Results for point defects in crystals that contain molybdenum: defect formation energy, density of states near the Fermi level and outward shift of the neighbours

The table lists the defect formation energy, density of states near the Fermi level and outward shift of the neighbours of 9 point defects in crystals that contain molybdenum, which I calculated with r2SCAN in the unnamed plane-wave code.

```
crystal      crystal structure                                              defect  defect formation energy (eV)  DOS within 0.4 eV of the Fermi level (states/eV per atom)  mean outward shift of neighbours (Å)
WMoSi4C6                  P3m1           C vacancy (site 5 of 6), cell of 47 atoms                         2.026                                                      0.311                                  -0.2
Re3MoTe4S4                 R3m                  S-on-Re antisite, cell of 48 atoms                         3.115                                                      0.289                                  -0.1
AgMo3                     P2/m                 Mo-on-Ag antisite, cell of 24 atoms                         0.471                                                      0.676                                   0.0
TaMo3Se8                     –   Se vacancy (site 2 of 4), sheet, cell of 35 atoms                         3.041                                                      0.419                                   0.0
Al2WMo5                  P-4m2                         W vacancy, cell of 31 atoms                         3.432                                                      0.517                                   0.0
MoN                     P6_3mc           N vacancy (site 2 of 2), cell of 47 atoms                         2.293                                                      0.369                                   0.0
NbMo2                CdI2 type                 Nb-on-Mo antisite, cell of 27 atoms                        -0.237                                                      0.545                                   0.0
ZrTi3Mo4Si8                 C2  Ti-on-Mo antisite (next to 6 Si), cell of 32 atoms                        -0.491                                                      0.584                                   0.1
TiMoSi2C4                 P3m1          Si vacancy (site 2 of 2), cell of 31 atoms                         4.010                                                      0.242                                   0.3
```

As a tendency, the crystals whose density of states near the Fermi level is higher have a lower defect formation energy. An exception to this tendency: the W vacancy in Al2WMo5 has a density of states near the Fermi level of 0.517 states/eV per atom, above the 0.311 states/eV per atom of the C vacancy in WMoSi4C6, but its defect formation energy (3.432 eV) is higher than that of the C vacancy in WMoSi4C6 (2.026 eV). The highest defect formation energy I found is that of the Si vacancy in TiMoSi2C4 (4.010 eV). The lowest defect formation energy is that of the Ti-on-Mo antisite in ZrTi3Mo4Si8 (-0.491 eV).